The 8 crystals of space group P-3m1 in the table below are compared by their c/a ratio and band gap, which were computed with the unnamed plane-wave code at the r2SCAN level.

```
crystal	c/a	band gap (eV)
Fe2Si	1.235	0.0
Ba3P2	1.273	0.6
Ga2S3	2.608	0.7
MgAl2C2	1.715	2.1
Ba2MgH6	0.793	3.4
KScMo2O8	1.237	4.1
La2O3	1.557	4.2
RbScS2O8	1.517	4.8
```

The two ends of the range of band gap are RbScS2O8, with the largest band gap of 4.8 eV, and Fe2Si, with the smallest band gap of 0.0 eV. The c/a ratio does not follow the band gap in any obvious pattern across this set of crystals.